Calculated formation energy, band gap and volume per atom for crystals with the rock-salt structure

The 7 crystals with the rock-salt structure in the table below are compared by their formation energy, band gap and volume per atom. Every entry is a calculated value, obtained with vdW-DF as implemented in SIESTA 5.4.2.

| crystal | formation energy (eV/atom) | band gap (eV) | volume per atom (Å³) |
|---|---|---|---|
| FeSe | 0.176 | 0.0 | 19.09 |
| MgSe | −1.366 | 1.9 | 22.08 |
| ZnO | −1.583 | 1.0 | 10.51 |
| HfN | −1.892 | 0.0 | 12.11 |
| ZrN | −1.957 | 0.0 | 12.53 |
| ScN | −2.218 | 0.1 | 11.83 |
| MgO | −2.947 | 4.4 | 9.98 |

Read row by row, the table suggests that the volume per atom mostly follows the formation energy upward. One departure from the rule concerns ZnO and ZrN. Although ZnO has the higher formation energy (−1.583 eV/atom, compared with −1.957 eV/atom), its volume per atom of 10.51 Å³ is smaller than the 12.53 Å³ of ZrN. Among these crystals, MgSe has the largest volume per atom, at 22.08 Å³, and MgO the smallest, at 9.98 Å³.